For 14 films with (110) faces, the table gives the mean nearest-neighbour distance and surface energy as calculated with MACE-MPA-0 using MACE.

| crystal | crystal structure | film | mean nearest-neighbour distance (Å) | surface energy (J/m²) |
|---|---|---|---|---|
| TaW(110) | CsCl type | 9.2 Å | 2.762 | 3.0 |
| GaP(110) | zinc blende | 15.4 Å | 2.363 | 0.7 |
| MgSiP2(110) | I-42d | 16.2 Å | 2.310 | 0.9 |
| Mg3ZnO4(110) | P4/mmm | 4.2 Å | 2.117 | 0.7 |
| WSiGe(110) | I4mm | 11.5 Å | 2.580 | 1.5 |
| ZrHfO4(110) | I4_1/a | 5.4 Å | 2.070 | 1.5 |
| RbKIBr(110) | P4/mmm | 10.4 Å | 3.500 | 0.1 |
| NiPtRu2(110) | P4mm | 3.8 Å | 2.488 | 2.3 |
| TiCu(110) | P4/nmm | 6.6 Å | 2.561 | 1.7 |
| Al2Ru(110) | I4/mmm | 17.8 Å | 2.567 | 1.4 |
| TlAs(110) | zinc blende | 11.2 Å | 2.702 | 0.3 |
| IrRu(110) | P4/mmm | 9.5 Å | 2.629 | 2.9 |
| SrLi4N2(110) | I4_1/amd | 6.7 Å | 1.995 | 1.4 |
| NiGe(110) | Pnma | 8.7 Å | 2.332 | 1.4 |

At 3.0 J/m², the surface energy of TaW(110) is the highest in the table. That of RbKIBr(110), at 0.1 J/m², is the lowest. The surface energy does not follow the mean nearest-neighbour distance in any clear way here.

A mean surface energy of 2.2 J/m² holds for the 3 crystals that contain ruthenium, and one of 1.2 J/m² for the others. For WSiGe(110) and IrRu(110), the mean nearest-neighbour distance is close, at 2.580 Å and 2.629 Å. The surface energy, at 1.5 J/m² and 2.9 J/m², is not.